# Table of elastic constant C33 and lattice parameter a for crystals of space group P-4m2 that contain tellurium

This table covers 12 crystals of space group P-4m2 that contain tellurium. The elastic constant C33 and lattice parameter a shown for each were calculated with PBEsol, with GPAW as the code.

```
crystal      C33 (GPa)  a (Å)
Zn2TeS              84  4.046
In3CuP2Te2          81  4.255
In3AuP2Te2          78  4.309
In3AgP2Te2          75  4.297
NaZnCuTe2           73  4.381
In3AgAs2Te2         68  4.389
GaAgTe2             67  4.329
NaMgCuTe2           66  4.466
ZnCdTe2             63  4.417
HgZnTe2             62  4.431
In3AuSb2Te2         62  4.571
NaLiHgTe2           48  4.730
```

Of all the crystals listed, NaLiHgTe2 has the largest lattice parameter a at 4.730 Å, while Zn2TeS has the smallest at 4.046 Å. There is a tendency for a larger lattice parameter a to come with a lower elastic constant C33, with some exceptions. The trend does not hold for In3AuP2Te2 and In3AgP2Te2. The lattice parameter a is 4.309 Å for In3AuP2Te2 and 4.297 Å for In3AgP2Te2, while the elastic constant C33 is 78 GPa for In3AuP2Te2, which is higher than the 75 GPa of In3AgP2Te2.